### Computed change in volume per atom, substitution energy and gap between filled and empty levels for sulfur-doped crystals that contain oxygen

For 10 sulfur-doped crystals that contain oxygen, the change in volume per atom, substitution energy and gap between filled and empty levels were calculated with r2SCAN in the unnamed code. The values are collected in the following table.

```
crystal   crystal structure                     defect  change in volume (%)  substitution energy (eV)  gap between filled and empty levels (eV)
ZrSiO4               I4_1/a  S-doped, cell of 24 atoms                 5.120                     5.604                                      3.34
TiAl2O5                Cmcm  S-doped, cell of 48 atoms                 4.584                     4.797                                      2.78
Sr3Al2O6             I4/mmm  S-doped, cell of 44 atoms                 3.750                     4.699                                      2.00
YGaO3                  Pnma  S-doped, cell of 40 atoms                 3.433                     4.638                                      4.06
MgWO4                  P2/c  S-doped, cell of 24 atoms                 8.749                     4.533                                      2.64
In2Ge2O7              Fd-3m  S-doped, cell of 44 atoms                 3.461                     4.046                                      1.31
ZnGeO3                 Pnma  S-doped, cell of 40 atoms                 3.732                     3.966                                      2.18
CdSnO3                  R-3  S-doped, cell of 40 atoms                 2.769                     2.804                                      1.37
CaV2O6                 C2/m  S-doped, cell of 54 atoms                 2.580                     2.797                                      2.30
ThSeO                P4/nmm  S-doped, cell of 24 atoms                −0.817                    −0.345                                      1.27
```

- A crystal with a higher substitution energy usually also has a larger gap between filled and empty levels, with some exceptions.
- The trend does not hold for S-doped In2Ge2O7 and S-doped CaV2O6. Although the substitution energy of S-doped In2Ge2O7 is higher, at 4.046 eV compared with 2.797 eV, its gap between filled and empty levels is smaller: 1.31 eV against 2.30 eV.
- S-doped Sr3Al2O6 and S-doped YGaO3 differ little in substitution energy (4.699 eV and 4.638 eV) but markedly in gap between filled and empty levels (2.00 eV and 4.06 eV).
- Of all entries, S-doped YGaO3 shows the largest gap between filled and empty levels and S-doped ThSeO the smallest, with values of 4.06 eV and 1.27 eV.

Only neutral defects are considered, and their energies assume atoms exchanged with the pure elements.